Using PBEsol in GPAW, the density of states near the Fermi level and mean nearest-neighbour distance were calculated for 8 films that contain germanium, and these values make up the table below.

| crystal | crystal structure | film | DOS within 0.2 eV of the Fermi level (states/eV per atom) | mean nearest-neighbour distance (Å) |
|---|---|---|---|---|
| PtGe4(101) | P4/nbm | 3.8 Å | 0.286 | 2.5026 |
| PdPt5Ge3(010) | Amm2 | 11.6 Å | 0.332 | 2.4762 |
| SiGe5C2(11-20) | P3m1 | 5.4 Å | 0.425 | 2.0964 |
| BaGe2(110) | I4_1/amd | 8.4 Å | 0.428 | 2.7450 |
| Ni2SiGe(010) | Pmn2_1 | 15.8 Å | 0.437 | 2.3014 |
| HfTa2Ga2Si2Ge2(001) | – | 13 Å, Ga at the surface | 0.442 | 2.6278 |
| WSiGe(010) | Pmmn | 12.0 Å | 0.629 | 2.5998 |
| TiNiGe2(100) | Pmn2_1 | 5.8 Å | 0.792 | 2.4809 |

The mean nearest-neighbour distance ranges from 2.0964 Å for SiGe5C2(11-20), which has the smallest mean nearest-neighbour distance, up to 2.7450 Å for BaGe2(110), which has the largest mean nearest-neighbour distance. The density of states near the Fermi level does not follow the mean nearest-neighbour distance in any obvious pattern across this set of crystals. PdPt5Ge3(010) and TiNiGe2(100) have nearly the same mean nearest-neighbour distance (2.4762 Å and 2.4809 Å), but their density of states near the Fermi level differs clearly, being 0.332 states/eV per atom for PdPt5Ge3(010) and 0.792 states/eV per atom for TiNiGe2(100).